Comparing Young's modulus and refractive index in crystals that contain titanium

Each row of the table is one of 14 crystals that contain titanium, and the columns give the Young's modulus and refractive index. These numbers were not measured but calculated, with PBE in VASP 6.6.1.

| crystal | structure | Young's modulus (GPa) | long-wavelength refractive index |
|---|---|---|---|
| KTiTlF6 | P3m1 | 20.47 | 1.627 |
| TiO2 | P3_221 | 40.39 | 1.912 |
| TiO2 | P3_121 | 41.23 | 1.912 |
| TiSiO4 | F-43m | 71.54 | 1.612 |
| SrTi2PbO6 | Pmm2 | 94.69 | 2.321 |
| TiSiN2O | Cc | 120.64 | 2.195 |
| Zr2TiSiO8 | I-4m2 | 190.22 | 2.167 |
| ZrHfTiSiO8 | I-4m2 | 196.85 | 2.142 |
| TiO2 | fluorite | 222.18 | 3.180 |
| BaSr2TiSn2O9 | P-3m1 | 224.16 | 2.207 |
| Ba3Zr2TiO9 | P-3m1 | 235.60 | 2.315 |
| HfTiSiGeO8 | I-4m2 | 241.09 | 2.258 |
| BaSrHfTiO6 | Pmmm | 250.72 | 2.318 |
| SrTiO3 | cubic perovskite | 268.66 | 2.521 |

As a rule, crystals with a higher refractive index also have a higher Young's modulus, though the rule does not hold in every case. SrTi2PbO6 does not follow this pattern. Its refractive index of 2.321 is higher than the 2.207 of BaSr2TiSn2O9, yet its Young's modulus, 94.69 GPa, is lower than that of BaSr2TiSn2O9 (224.16 GPa). The crystal with the highest Young's modulus is SrTiO3 (268.66 GPa), and the one with the lowest Young's modulus is KTiTlF6 (20.47 GPa).